All outward shift of the neighbours, density of states near the Fermi level and defect formation energy values in the following table come from PBE calculations in the unnamed plane-wave code. The table covers 13 point defects in crystals that contain chromium.

<table>
<tr><th>crystal</th><th>crystal structure</th><th>defect</th><th>mean outward shift of neighbours (Å)</th><th>DOS within 0.4 eV of the Fermi level (states/eV per atom)</th><th>defect formation energy (eV)</th></tr>
<tr><td>HfTiCrN3</td><td>Imm2</td><td>Cr vacancy, cell of 29 atoms</td><td>0.11</td><td>0.3</td><td>-0.043</td></tr>
<tr><td>HfNbCrN3</td><td>P3m1</td><td>Cr vacancy, cell of 23 atoms</td><td>0.09</td><td>0.3</td><td>-0.310</td></tr>
<tr><td>CrSb2</td><td>I4/mcm</td><td>Cr vacancy, cell of 23 atoms</td><td>0.04</td><td>0.7</td><td>-0.239</td></tr>
<tr><td>CrMoCN</td><td>Pmm2</td><td>Mo-on-Cr antisite, cell of 32 atoms</td><td>0.04</td><td>0.4</td><td>-0.046</td></tr>
<tr><td>ZrHfCrN3</td><td>P3m1</td><td>N vacancy (next to 3 Cr and 3 Hf), cell of 35 atoms</td><td>0.03</td><td>0.3</td><td>1.976</td></tr>
<tr><td>Nb2CrWN2</td><td>P4mm</td><td>Nb-on-W antisite, cell of 24 atoms</td><td>0.02</td><td>0.4</td><td>-0.181</td></tr>
<tr><td>Ti4CrFe2Ni</td><td>R3m</td><td>Cr-on-Ni antisite, cell of 32 atoms</td><td>0.00</td><td>0.9</td><td>0.852</td></tr>
<tr><td>Nb2CrB2</td><td>P4/mbm</td><td>Cr vacancy, cell of 29 atoms</td><td>0.00</td><td>0.4</td><td>2.168</td></tr>
<tr><td>NbCrW2P2</td><td>P4mm</td><td>Cr-on-P antisite (next to 1 Nb, 8 P and 5 W), cell of 24 atoms</td><td>-0.01</td><td>0.6</td><td>1.878</td></tr>
<tr><td>NbCr2</td><td>cubic Laves</td><td>Cr-on-Nb antisite, cell of 24 atoms</td><td>-0.03</td><td>1.1</td><td>1.137</td></tr>
<tr><td>TaV4Cr</td><td>F-43m</td><td>Cr-on-V antisite, cell of 24 atoms</td><td>-0.03</td><td>0.7</td><td>-0.108</td></tr>
<tr><td>Cr3Fe3Ge2</td><td>P-6m2</td><td>Ge vacancy (site 1 of 2), cell of 23 atoms</td><td>-0.05</td><td>1.1</td><td>2.884</td></tr>
<tr><td>HfTaCr4N6</td><td>P3m1</td><td>Cr-on-Ta antisite, cell of 48 atoms</td><td>-0.05</td><td>0.6</td><td>1.019</td></tr>
</table>

I see a tendency for outward shift of the neighbours and density of states near the Fermi level to move in opposite directions, with some exceptions. Not every pair fits. The density of states near the Fermi level of the Cr vacancy in CrSb2 is higher than that of the Cr vacancy in Nb2CrB2 (0.7 states/eV per atom against 0.4 states/eV per atom), although the outward shift of the neighbours of the Cr vacancy in CrSb2 is larger (0.04 Å against 0.00 Å). I split the table into the 6 crystals that contain nitrogen and the remaining ones. Their mean outward shifts of the neighbours are 0.04 Å and -0.01 Å. The defects are neutral, and their energies are given for atoms exchanged with the pure elements.